The minimum direct gaps of crystals that contain selenium

Using SIESTA 5.4.2 at the AM05 level, the minimum direct gaps were worked out for 15 crystals that contain selenium, as the table shows. The structures used here had first been relaxed with PBE. The column of mean atomic masses derived from the formulas, not from the calculations. Whether every one of these crystals could be made was not something the calculations could answer. Some were known only on paper.

| crystal | minimum direct gap (eV) | mean atomic mass (u) |
|---|---|---|
| Li3LaSeC (P3m1) | 1.752 | 41.8 |
| Mg5TeSe3S (Imm2) | 2.037 | 51.8 |
| Zn2SeS (P6_3mc) | 1.548 | 60.4 |
| Mg4CdSe5 (R3m) | 1.745 | 60.4 |
| ZnSe (zinc blende) | 1.299 | 72.2 |
| MgCdSe2 (P3m1) | 1.424 | 73.7 |
| Cd4SeS3 (P3m1) | 0.879 | 78.1 |
| GaAgSe2 (I-42d) | 0.290 | 83.9 |
| Cd2SeS (P6_3mc) | 0.740 | 84.0 |
| LaAsSe3 (P2_1/m) | 0.609 | 90.1 |
| Zn4HgTeSe4 (Imm2) | 0.503 | 90.6 |
| GaInTeSe (C2) | 0.498 | 97.8 |
| GaHgTeSe (C2) | 1.246 | 119.2 |
| Pb5SeS4 (Immm) | 0.499 | 124.3 |
| Pb2SeS (R-3m) | 0.478 | 131.4 |

At one end of the range was Mg5TeSe3S, with a minimum direct gap of 2.037 eV. At the other was GaAgSe2, with 0.290 eV. Broadly, the crystals with the larger minimum direct gaps were those with the lower mean atomic masses. One exception was GaHgTeSe compared with GaAgSe2. Its minimum direct gap was larger, at 1.246 eV versus 0.290 eV, but its mean atomic mass, at 119.2 u, was higher than the 83.9 u of GaAgSe2. For the 3 crystals that contain magnesium, the average minimum direct gap was 1.735 eV. The remaining crystals averaged 0.862 eV.